The unnamed code was used to calculate mean nearest-neighbour distance, maximum zone-centre phonon frequency without LO shift and formation energy at the LDA level for 7 crystals that contain antimony, and the table reports the values obtained.

```json
[
  {"crystal": "WSb2O6", "structure": "Aea2", "mean nearest-neighbour distance (Å)": 1.9247, "max. phonon at Γ, no LO shift (cm⁻¹)": 1009.76, "formation energy (eV/atom)": -1.99},
  {"crystal": "AlGa3SbN3", "structure": "Pmm2", "mean nearest-neighbour distance (Å)": 2.0084, "max. phonon at Γ, no LO shift (cm⁻¹)": 719.27, "formation energy (eV/atom)": -0.47},
  {"crystal": "InB3Sb4", "structure": "R3m", "mean nearest-neighbour distance (Å)": 2.3211, "max. phonon at Γ, no LO shift (cm⁻¹)": 603.33, "formation energy (eV/atom)": 0.40},
  {"crystal": "Ga3InSbP3", "structure": "Pmm2", "mean nearest-neighbour distance (Å)": 2.4112, "max. phonon at Γ, no LO shift (cm⁻¹)": 352.69, "formation energy (eV/atom)": -0.24},
  {"crystal": "PbSbS2", "structure": "P6_3/mmc", "mean nearest-neighbour distance (Å)": 2.7206, "max. phonon at Γ, no LO shift (cm⁻¹)": 315.94, "formation energy (eV/atom)": -0.16},
  {"crystal": "CoSb6S2", "structure": "P-62m", "mean nearest-neighbour distance (Å)": 2.7995, "max. phonon at Γ, no LO shift (cm⁻¹)": 191.99, "formation energy (eV/atom)": 0.14},
  {"crystal": "ZnSb2", "structure": "Pa-3", "mean nearest-neighbour distance (Å)": 2.7127, "max. phonon at Γ, no LO shift (cm⁻¹)": 177.88, "formation energy (eV/atom)": 0.12}
]
```

A higher maximum zone-centre phonon frequency without LO shift is mostly accompanied by a smaller mean nearest-neighbour distance. PbSbS2 and ZnSb2 deviate from this tendency. PbSbS2 has the higher maximum zone-centre phonon frequency without LO shift of the two (315.94 cm⁻¹ against 177.88 cm⁻¹), yet its mean nearest-neighbour distance is larger than that of ZnSb2 (2.7206 Å against 2.7127 Å). The largest value of maximum zone-centre phonon frequency without LO shift is found for WSb2O6, the smallest for ZnSb2. The two values are 1009.76 cm⁻¹ and 177.88 cm⁻¹.